## Computed surface energy and electron affinity for films with (100) faces

For 8 films with (100) faces, the surface energy and electron affinity were calculated with AM05 using SIESTA 5.4.2. The results are tabulated below.

```
crystal         crystal structure    film  surface energy (J/m²)  electron affinity (eV)
BaIF(100)                  P4/nmm   6.9 Å                   0.37                    0.74
Cd2SeS(100)                Pmn2_1   6.4 Å                   0.40                    3.78
NbCuO3(100)                  C2/m   7.6 Å                   0.46                    4.26
TiSnO4(100)                 I-4m2   3.9 Å                   0.57                    5.01
Si3Sn2C(100)                 Imm2  11.2 Å                   0.58                    4.43
GaIn4As4P(100)              I-4m2   6.3 Å                   0.59                    4.41
SrZnNF(100)                P4/nmm   5.5 Å                   1.03                    2.21
ZrHfO4(100)                  P2_1  10.1 Å                   1.81                    3.49
```

The surface energy was highest for ZrHfO4(100) (1.81 J/m²) and lowest for BaIF(100) (0.37 J/m²). No clear tendency linked the surface energy to the electron affinity among these crystals.